### Computed volume per atom, elastic constant C12 and Young's modulus of crystals that contain gallium

The volume per atom, elastic constant C12 and Young's modulus shown here for 8 crystals that contain gallium come from SevenNet-l3i5+D3(BJ) calculations run in SevenNet.

| crystal | volume per atom (Å³) | C12 (GPa) | Young's modulus (GPa) |
|---|---|---|---|
| GaIn3Se4 (P3m1) | 28.47 | 31.46 | 30 |
| AlGaSbAs (R3m) | 25.43 | 47.52 | 67 |
| Ga4Se3S (P3m1) | 23.86 | 38.28 | 38 |
| GaAs (wurtzite) | 22.89 | 47.94 | 71 |
| Ga3InS4 (P3m1) | 22.73 | 39.71 | 34 |
| AgGaS2 (I-42d) | 21.32 | 64.41 | 40 |
| GaN (zinc blende) | 11.53 | 146.65 | 228 |
| Ga3SbO6 (R3) | 11.03 | 143.38 | 161 |

In most cases, the crystals whose volume per atom is larger have a lower elastic constant C12. Against the tendency, AlGaSbAs has a larger volume per atom than Ga4Se3S (25.43 Å³ against 23.86 Å³) and still an elastic constant C12 that is higher, 47.52 GPa against 38.28 GPa.